**Outward shift of the neighbours and defect formation energy in a set of germanium vacancies in crystals that contain tin**

I used MACE with MACE-MPA-0 to calculate the outward shift of the neighbours and defect formation energy of 13 germanium vacancies in crystals that contain tin, and the table lists the results.

| crystal | crystal structure | defect | mean outward shift of neighbours (Å) | defect formation energy (eV) |
|---|---|---|---|---|
| Ge7Sn | Pmn2_1 | Ge vacancy (site 6 of 7), cell of 31 atoms | -0.242 | 1.988 |
| Si2Ge3Sn | P3m1 | Ge vacancy (next to 1 Si and 3 Sn), cell of 23 atoms | -0.365 | 0.695 |
| Si4GeSn3 | P2 | Ge vacancy, cell of 31 atoms | -0.367 | 1.047 |
| Si4Ge3Sn | Pmm2 | Ge vacancy (site 1 of 2), cell of 31 atoms | -0.637 | 1.181 |
| HfGe2SnO8 | I-4 | Ge vacancy (site 1 of 2), cell of 23 atoms | 0.208 | 10.441 |
| Ge5SnN8 | F-43m | Ge vacancy (6-fold site), cell of 27 atoms | 0.206 | 6.331 |
| SiGe2Sn | Pm | Ge vacancy (site 1 of 6), cell of 23 atoms | -0.545 | 0.840 |
| GeSnO4 | Cmmm | Ge vacancy, cell of 23 atoms | 0.146 | 10.970 |
| GeSnC2 | – | Ge vacancy, sheet, cell of 31 atoms | -0.013 | 5.602 |
| Si3Ge3Sn | Imm2 | Ge vacancy (site 3 of 6), cell of 27 atoms | -0.224 | 2.432 |
| Si4Ge5Sn | Imm2 | Ge vacancy (next to 4 Si), cell of 29 atoms | -0.624 | 1.202 |
| Ge2Sn5C3 | P3m1 | Ge vacancy (site 1 of 2), cell of 29 atoms | -0.303 | -0.397 |
| Ge9Sn | Cm | Ge vacancy (site 7 of 9), cell of 29 atoms | -0.499 | 1.318 |

As a tendency, the defect formation energy and the outward shift of the neighbours rise together: the crystals whose defect formation energy is higher are mostly those whose outward shift of the neighbours is larger. The tendency does not hold for the Ge vacancy in Si4Ge5Sn and the Ge vacancy in Ge2Sn5C3. The defect formation energy is 1.202 eV for the Ge vacancy in Si4Ge5Sn and -0.397 eV for the Ge vacancy in Ge2Sn5C3, so it is higher for the Ge vacancy in Si4Ge5Sn, whereas the outward shift of the neighbours of the Ge vacancy in Si4Ge5Sn (-0.624 Å) is smaller than that of the Ge vacancy in Ge2Sn5C3 (-0.303 Å). Averaged over the 6 crystals that contain silicon, the defect formation energy is 1.233 eV. For the rest of the table, the mean is 5.179 eV. Among these crystals, the defect formation energy reaches its maximum of 10.970 eV for the Ge vacancy in GeSnO4 and its minimum of -0.397 eV for the Ge vacancy in Ge2Sn5C3.